This table gives calculated values of the lattice parameter c, volume per atom and Fermi velocity for 6 crystals of space group Fmmm. The calculations used rev-vdW-DF2 and were carried out in VASP 6.6.1. The mean atomic mass follows from the formula of each compound and is included for reference, not as a calculated result.

| crystal | c (Å) | volume per atom (Å³) | mean Fermi velocity (×10⁵ m/s) | mean atomic mass (u) |
|---|---|---|---|---|
| AuS2 | 10.837 | 21.9 | 2.970 | 87.03 |
| AuO2 | 9.675 | 16.5 | 2.375 | 76.32 |
| CoO2 | 9.657 | 12.4 | 2.200 | 30.31 |
| NiO2 | 9.078 | 12.6 | 1.921 | 30.23 |
| AuN2 | 9.024 | 15.4 | 3.782 | 74.99 |
| CuO2 | 8.829 | 12.6 | 2.332 | 31.85 |

- The highest Fermi velocity in the table belongs to AuN2, with 3.782 ×10⁵ m/s. The lowest Fermi velocity is that of NiO2, with 1.921 ×10⁵ m/s.
- As a rule, though with some deviations, the crystals whose Fermi velocity is higher are also those whose mean atomic mass is higher.
- AuN2 and AuS2 do not follow the tendency. The Fermi velocity is 3.782 ×10⁵ m/s for AuN2 and 2.970 ×10⁵ m/s for AuS2, so higher for AuN2, while the mean atomic mass of AuN2 (74.99 u) is lower than that of AuS2 (87.03 u).
- AuO2 and CuO2 have nearly the same Fermi velocity, 2.375 ×10⁵ m/s and 2.332 ×10⁵ m/s, yet their mean atomic masses differ clearly, at 76.32 u and 31.85 u.
- Among the crystals in the table, 3 contain gold. Their mean Fermi velocity is 3.042 ×10⁵ m/s, compared with 2.151 ×10⁵ m/s for the remainder.